### Crystals of three elements, with calculated minimum direct gap, elastic constant C11 and elastic constant C13

For 9 crystals of three elements we calculated the minimum direct gap, elastic constant C11 and elastic constant C13 with PBE, using VASP, and collected the results in the table below.

```
crystal   structure  minimum direct gap (eV)  C11 (GPa)  C13 (GPa)
Pb2SeS         R-3m                    0.466         86       37.3
NaAsF4         R-3m                    3.894         94       35.6
MgHgTe2        P3m1                    0.231         52       21.5
Ga3As2P       I-4m2                    0.581        132       44.9
Y2AlN3        P-3m1                    1.513        299       85.4
Mg4TeSe3        R3m                    1.525         67       27.2
Tl3BrCl2      P-6m2                    2.209         21       14.1
Ga2InP3        P3m1                    0.780        130       33.9
CdSn2S3       P-3m1                    0.275         92       44.4
```

Y2AlN3 has the highest elastic constant C13 in the table, at 85.4 GPa. The lowest elastic constant C13 belongs to Tl3BrCl2, at 14.1 GPa. Across the table, a higher elastic constant C11 tends to go with a higher elastic constant C13. Compare Ga2InP3 with Pb2SeS. Although Ga2InP3 has the higher elastic constant C11 (130 GPa, against 86 GPa), its elastic constant C13 of 33.9 GPa is lower than the 37.3 GPa of Pb2SeS.